## A table of crystals of space group Cm that contain nitrogen with their volume per atom and density

We calculated the volume per atom and density of 14 crystals of space group Cm that contain nitrogen with MACE-MPA-0+D3(BJ) in MACE 0.3.16, and the table collects the results. The formula alone fixes the mean atomic mass, so this column is not a calculated result.

| crystal | mean atomic mass (u) | volume per atom (Å³) | density (g/cm³) |
|---|---|---|---|
| In3AsPN | 77.4 | 22.440 | 5.727 |
| Ga4N3Cl3 | 42.7 | 19.507 | 3.637 |
| KNO2 | 21.3 | 18.644 | 1.895 |
| Ta3NbN4O4 | 63.0 | 13.730 | 7.617 |
| GaInN2 | 53.1 | 13.412 | 6.579 |
| InAlN2 | 42.5 | 12.773 | 5.519 |
| YAlGaN3 | 37.9 | 12.745 | 4.943 |
| Ga3InN4 | 47.5 | 12.362 | 6.381 |
| YAl2Ga4InN8 | 40.5 | 12.294 | 5.476 |
| Zr5HfN6O3 | 51.1 | 12.150 | 6.985 |
| Y2Sc3AlN6 | 35.3 | 11.937 | 4.912 |
| AlGa6InN8 | 42.0 | 11.767 | 5.929 |
| AlGa7N8 | 39.2 | 11.299 | 5.760 |
| Ga3AlN4 | 36.5 | 11.184 | 5.423 |

A higher mean atomic mass tends to go with a higher density in this table. Ga4N3Cl3 and AlGa7N8 go against this tendency: Ga4N3Cl3 has the higher mean atomic mass (42.7 u against 39.2 u), yet its density, 3.637 g/cm³, is lower than that of AlGa7N8, 5.760 g/cm³. Although the atoms of Ga4N3Cl3 are heavier, it is the less dense of the two. Its atoms take up more room: the volume per atom is 19.507 Å³, against 11.299 Å³ for AlGa7N8. Density is mean atomic mass over volume per atom, so the volume difference outweighs the mass difference. Ta3NbN4O4 has the highest density in the table, 7.617 g/cm³, and KNO2 the lowest, 1.895 g/cm³. Ga4N3Cl3 and AlGa6InN8 have nearly the same mean atomic mass, 42.7 u and 42.0 u, but clearly different densities, 3.637 g/cm³ and 5.929 g/cm³.